# Computed elastic constant C11, bulk modulus, estimated Vickers hardness and elastic constant C44 for crystals of three elements

This table holds calculated elastic constant C11, bulk modulus, estimated Vickers hardness and elastic constant C44 for 6 crystals of three elements, obtained with PBEsol+D3 in SIESTA 5.4.2.

| crystal | structure | C11 (GPa) | bulk modulus (GPa) | estimated Vickers hardness (GPa) | C44 (GPa) |
|---|---|---|---|---|---|
| GaAlN2 | P3m1 | 367.51 | 200.46 | 17.01 | 96 |
| Ga3BAs4 | P-43m | 131.79 | 82.22 | 7.79 | 64 |
| Ga3AlAs4 | P-43m | 110.71 | 72.97 | 6.30 | 54 |
| Ga3InAs4 | P-43m | 104.04 | 70.03 | 5.64 | 48 |
| Al2SbAs | P3m1 | 109.49 | 63.46 | 4.93 | 26 |
| GaAlSb2 | P3m1 | 98.94 | 55.22 | 4.52 | 24 |

The estimated Vickers hardness and the elastic constant C44 put the crystals in identical order. Of all entries, the estimated Vickers hardness was highest for GaAlN2 (17.01 GPa) and lowest for GaAlSb2 (4.52 GPa).